Calculated lattice parameter a, maximum atomic spin moment and transverse speed of sound across crystals of space group Fm-3m that contain oxygen

Using VASP 6.6.1 with PBEsol, we calculated the lattice parameter a, maximum atomic spin moment and transverse speed of sound of 10 crystals of space group Fm-3m that contain oxygen, and the results are collected in the table.

```
crystal     a (Å)  max. spin moment of an atom (μB)  transverse speed of sound (km/s)
SrCaMn2O6  7.5136                               2.6                              4.60
Ca2TiMnO6  7.5482                               2.6                              5.09
Sr2TiMnO6  7.6653                               2.6                              4.64
NaCeTi2O6  7.6905                               0.9                              4.51
Sr2NiMoO6  7.8136                               1.6                              3.61
Ba2TiMnO6  7.8356                               2.6                              4.22
Sr2LuFeO6  7.9347                               2.3                              3.33
Ba2CoWO6   8.0211                               2.6                              2.83
Ba2TaRuO6  8.0721                               0.7                              3.40
Ba2CeRuO6  8.3838                               1.4                              3.03
```

In general, a larger lattice parameter a goes with a lower transverse speed of sound in this table. Consider Ca2TiMnO6 and SrCaMn2O6. Although the lattice parameter a of Ca2TiMnO6 is larger (7.5482 Å against 7.5136 Å), its transverse speed of sound is higher: 5.09 km/s against 4.60 km/s.